**Results for point defects in crystals that contain germanium, distance to the site's neighbours and change in volume per atom**

Below are the distance to the site's neighbours and change in volume per atom for 6 point defects in crystals that contain germanium, calculated with rev-vdW-DF2 as implemented in CP2K.

| crystal | crystal structure | defect | mean distance to neighbours (Å) | change in volume (%) |
|---|---|---|---|---|
| Si2GeC | R3m | B-doped, cell of 28 atoms | 2.088 | 1.099 |
| SiGe | R3m | B-doped, cell of 30 atoms | 2.111 | -2.983 |
| Ge | diamond | Pd-doped, cell of 54 atoms | 2.448 | -0.060 |
| Ge7Sn | P3m1 | As-doped, cell of 32 atoms | 2.576 | -0.834 |
| GeSb2Te4 | R3m | Rh-doped, cell of 49 atoms | 2.758 | -1.636 |
| Si8GeSn3 | P31m | 12.5% Sb | 2.785 | 5.432 |

Looking at the distance to the site's neighbours, the extremes are Si8GeSn3 with 12.5% Sb at 2.785 Å and B-doped Si2GeC at 2.088 Å. The change in volume per atom does not follow the distance to the site's neighbours in any clear way in this set. Despite a very similar distance to the site's neighbours, 2.758 Å and 2.785 Å, the change in volume per atom of Rh-doped GeSb2Te4 (-1.636 %) is clearly different from that of Si8GeSn3 with 12.5% Sb (5.432 %).